We calculated volume per atom, density of states near the Fermi level and density for 8 crystals that contain carbon. The method was PBE, and the program was VASP. The mean atomic mass column is derived from the formula alone.

```
crystal          mean atomic mass (u)  volume per atom (Å³)  DOS within 0.2 eV of the Fermi level (states/eV per atom)  density (g/cm³)
WC2 (P6_222)                       69                  8.96                                                      0.324             12.8
TaNbVC3 (Imm2)                     60                 10.59                                                      0.455              9.4
TaNb3CN3 (R3m)                     64                 10.96                                                      0.420              9.7
Hf2TiCN2 (P3m1)                    74                 11.31                                                      0.306             10.9
ZrNbSiC (R3m)                      56                 15.16                                                      0.707              6.1
Zr2SiC (R-3m)                      56                 16.22                                                      0.363              5.7
In3Pt3BC (Amm2)                   119                 21.47                                                      0.429              9.2
Ba3C (P6_3/mcm)                   106                 48.32                                                      0.938              3.6
```

The density and the density of states near the Fermi level tend to move in opposite directions. The tendency does not hold for TaNbVC3 and Zr2SiC. TaNbVC3 has a higher density (9.4 g/cm³ vs. 5.7 g/cm³). Its density of states near the Fermi level is nonetheless higher (0.455 states/eV per atom vs. 0.363 states/eV per atom).